## Distance to the site's neighbours, change in volume per atom and substitution energy computed for point defects in crystals that contain oxygen

What follows are calculated distance to the site's neighbours, change in volume per atom and substitution energy for 9 point defects in crystals that contain oxygen. I did the calculations in SevenNet at the SevenNet-0+D3(BJ) level.

```
crystal    crystal structure                                                              defect  mean distance to neighbours (Å)  change in volume (%)  substitution energy (eV)
Mg2Zn3O5                C2/m                                          Cl-doped, cell of 30 atoms                           2.3775                  5.10                       3.7
MgO                rock salt                                          Au-doped, cell of 32 atoms                           2.2829                  3.70                       6.9
Al2O3                   R-3c                                          Cl-doped, cell of 40 atoms                           2.1709                  3.39                       5.7
InGaZnO4                 R3m                                           F-doped, cell of 28 atoms                           2.3056                  2.02                       0.0
NaTi2BiO6               C2/m                                           F-doped, cell of 30 atoms                           2.1209                  1.04                      -0.3
BaTiO3                  Pmm2  F-doped, +0.8% biaxial strain in the (100) plane, cell of 40 atoms                           2.2149                  1.01                      -0.8
Mg5ZnO6                 Cmmm                                          Na-doped, cell of 48 atoms                           2.2338                  0.89                       2.7
MgZnO2                 P-4m2                                          Al-doped, cell of 32 atoms                           1.8137                  0.29                      -2.8
Al2GaInO6                 R3                                          Si-doped, cell of 40 atoms                           1.8640                 -2.35                      -1.9
```

As far as I can see, change in volume per atom and distance to the site's neighbours tend to rise together here. One case that goes against this is Cl-doped Al2O3 and Na-doped Mg5ZnO6: Cl-doped Al2O3 has the larger change in volume per atom of the two (3.39 % against 0.89 %), yet its distance to the site's neighbours of 2.1709 Å is smaller than the 2.2338 Å of Na-doped Mg5ZnO6. I get the largest distance to the site's neighbours for Cl-doped Mg2Zn3O5 (2.3775 Å) and the smallest distance to the site's neighbours for Al-doped MgZnO2 (1.8137 Å). These are neutral defects, with energies referred to the pure elements for the atoms added or removed.